**Crystals that contain potassium: calculated density and volume per atom**

The values in the table were obtained from PBE calculations in the unnamed plane-wave code and cover the density and volume per atom of 7 crystals that contain potassium. No calculation was needed for the mean atomic mass, which followed from the formula.

```
crystal,density (g/cm³),volume per atom (Å³),mean atomic mass (u)
K3H (I4/mmm),0.958,51.28,30
KCl (P6_3/mmc),1.556,39.78,37
K3RuW (R3),5.282,25.29,80
KAl (R-3m),1.747,31.40,33
K2H5 (P6/mmm),0.625,31.58,12
KMoC (P4/nmm),2.791,29.16,49
K2ZnCdC6N6 (Fm-3m),1.827,23.40,26
```

Of the crystals in the table, K3H had the largest volume per atom, at 51.28 Å³, and K2ZnCdC6N6 the smallest volume per atom, at 23.40 Å³. A higher density tended to go with a smaller volume per atom in this set. K3H did not follow this tendency. Its density was higher than that of K2H5 (0.958 g/cm³ against 0.625 g/cm³), yet its volume per atom was larger, at 51.28 Å³ against 31.58 Å³. The mean atomic mass explained the result: 30 u for K3H against 12 u for K2H5. This difference more than made up for the larger volume per atom of K3H, so K3H was the denser crystal.

PBE usually gives volumes slightly larger than measured, and so densities slightly too low.